## Calculated maximum atomic spin moment, band gap on the k-point mesh, volume per atom and formation energy of crystals of space group P2/c

For 10 crystals of space group P2/c, the maximum atomic spin moment, band gap on the k-point mesh, volume per atom and formation energy were calculated in VASP with PBE+U. The results are tabulated here. Zero stands for any gap under 0.1 eV.

```
crystal     max. spin moment of an atom (μB)  gap on the k-point mesh (eV)  volume per atom (Å³)  formation energy (eV/atom)
Li2Mn3AlO8                               3.9                           0.6                  10.1                      -2.343
NaV2NiO7                                 1.4                           0.2                  12.0                      -1.989
YFeRe2O8                                 3.7                           0.0                  12.3                      -2.309
NaFeW2O8                                 4.3                           2.8                  12.3                      -2.126
MnAgMo2O8                                3.9                           0.5                  12.4                      -1.800
KV2NiO7                                  1.3                           0.3                  12.6                      -2.035
RbV2NiO7                                 1.3                           0.3                  13.1                      -2.036
CsV2InO7                                 0.0                           2.5                  15.1                      -2.266
Rb2VFeF8                                 4.4                           1.9                  16.2                      -3.035
Gd4ZrNiBi9                               6.9                           0.0                  29.1                      -0.414
```

The volume per atom and the formation energy show no consistent connection here. Along NaV2NiO7 12.0 Å³, KV2NiO7 12.6 Å³, RbV2NiO7 13.1 Å³, one element moves down its group and the volume per atom grows each time. Gd4ZrNiBi9 has the largest volume per atom in the table (29.1 Å³), and Li2Mn3AlO8 has the smallest volume per atom (10.1 Å³).